Calculated work function and density of states near the Fermi level of films with (11-20) faces

Listed below are 12 films with (11-20) faces together with their work function and density of states near the Fermi level. Each value is the result of a PBE calculation performed in Quantum ESPRESSO. The geometries were taken from an earlier relaxation carried out with PBEsol.

| crystal | crystal structure | film | work function (eV) | DOS within 0.2 eV of the Fermi level (states/eV per atom) |
|---|---|---|---|---|
| Cd5Ag3Au2(11-20) | – | 8 Å, Au at the surface | 4.26 | 0.39 |
| NbMoN2(11-20) | P-6m2 | 8.7 Å | 4.16 | 0.41 |
| HfN(11-20) | wurtzite | 5.2 Å | 3.07 | 0.45 |
| PdTe2(11-20) | CdI2 type | 10.1 Å | 4.63 | 0.45 |
| WN(11-20) | WC type | 10.0 Å | 4.44 | 0.47 |
| TaN(11-20) | WC type | 8.8 Å | 4.45 | 0.51 |
| NiAs(11-20) | – | 7 Å, Ni at the surface | 4.90 | 0.60 |
| NbSbF(11-20) | R3m | 7.6 Å | 4.75 | 0.62 |
| VN(11-20) | wurtzite | 4.5 Å | 3.75 | 0.68 |
| AuPt(11-20) | WC type | 6.9 Å | 5.06 | 0.73 |
| CoCu(11-20) | WC type | 7.4 Å | 4.44 | 1.10 |
| Lu2YMg3(11-20) | – | 10 Å, Y at the surface | 3.11 | 1.45 |

In this table, the work function shows no clear dependence on the density of states near the Fermi level. At the two ends of the range in density of states near the Fermi level are Cd5Ag3Au2(11-20), with 0.39 states/eV per atom, and Lu2YMg3(11-20), with 1.45 states/eV per atom.